## Table of defect formation energy and maximum gap near the Fermi level for point defects in crystals that contain germanium

We have now calculated the defect formation energy and maximum gap near the Fermi level for 7 point defects in crystals that contain germanium, using PBEsol in VASP 6.6.1, and the results are collected in the table.

| crystal | crystal structure | defect | defect formation energy (eV) | max. gap near the Fermi level (eV) |
|---|---|---|---|---|
| Si3Ge4 | R3m | Ge-on-Si antisite (site 6 of 6), cell of 42 atoms | 0.01 | 0.431 |
| SiGe | Imm2 | Si-on-Ge antisite (site 5 of 5), cell of 30 atoms | 0.03 | 0.361 |
| GeC | P-6m2 | C-on-Ge antisite, cell of 36 atoms | 1.40 | 0.311 |
| ZrHfGeSnO8 | I-4 | H interstitial, cell of 25 atoms | 2.70 | 1.150 |
| SiGeO4 | Cmmm | O interstitial, +2% biaxial strain in the (001) plane, cell of 25 atoms | 3.51 | 2.706 |
| Zn2GeSnO6 | R3 | Zn-on-Ge antisite, cell of 40 atoms | 4.29 | 1.431 |
| Mg2SiGeO6 | R3 | O vacancy (site 1 of 2), cell of 39 atoms | 5.16 | 3.376 |

As a rough rule here, the higher the defect formation energy, the larger the maximum gap near the Fermi level. Compare the C-on-Ge antisite in GeC with the Ge-on-Si antisite in Si3Ge4. The defect formation energy is higher for the C-on-Ge antisite in GeC (1.40 eV against 0.01 eV), but the maximum gap near the Fermi level of the C-on-Ge antisite in GeC is smaller (0.311 eV against 0.431 eV).